A table of mean nearest-neighbour distance and formation energy for crystals that contain niobium

We calculated the mean nearest-neighbour distance and formation energy of 14 crystals that contain niobium with SevenNet-0, using SevenNet. The results are shown in the table below. We should keep in mind that the mean atomic mass is not a calculated result. It is simply read off from the formula.

| crystal | structure | mean atomic mass (u) | mean nearest-neighbour distance (Å) | formation energy (eV/atom) |
|---|---|---|---|---|
| HfNbIn2Si2 | P-3m1 | 92.9 | 2.804 | 0.0992 |
| Ba2NdNbO6 | C2/m | 60.8 | 2.209 | -3.0129 |
| TiNbCN | R3m | 41.7 | 2.168 | -1.1016 |
| Li2NbSe2 | P-4m2 | 52.9 | 2.601 | -0.6072 |
| TaNb3N4 | Pmm2 | 64.5 | 2.231 | -1.0013 |
| BaSrHfNbO6 | F-43m | 59.2 | 2.237 | -3.0655 |
| TaNbO4 | P2_1/c | 56.3 | 2.032 | -2.5553 |
| NbSe2F | Amm2 | 67.5 | 2.274 | -1.1787 |
| Nb2S5 | I4/mmm | 49.4 | 2.330 | -0.5827 |
| TaNbMo | I4mm | 123.3 | 2.812 | -0.2107 |
| Li5NbO5 | C2/m | 18.9 | 1.998 | -2.2522 |
| Nb6CN2 | P312 | 66.4 | 2.185 | -0.7433 |
| Li2TaNbO6 | C2/m | 38.4 | 2.008 | -2.5716 |
| Zr3NbN4 | Pm-3m | 52.8 | 2.293 | -1.5186 |

In this table, a larger mean nearest-neighbour distance mostly comes with a higher formation energy. We should read this as a tendency, since not every pair of crystals follows it. We can see an exception when we compare BaSrHfNbO6 with TiNbCN. BaSrHfNbO6 has the larger mean nearest-neighbour distance (2.237 Å against 2.168 Å), and yet its formation energy of -3.0655 eV/atom is lower than the -1.1016 eV/atom of TiNbCN.

The mean nearest-neighbour distance spans a range from 1.998 Å for Li5NbO5 up to 2.812 Å for TaNbMo. These are the smallest and largest values in the table. Looking only at the mean nearest-neighbour distance, we could hardly tell Ba2NdNbO6 (2.209 Å) from Nb6CN2 (2.185 Å). Their formation energy, however, is clearly different, with -3.0129 eV/atom for Ba2NdNbO6 and -0.7433 eV/atom for Nb6CN2.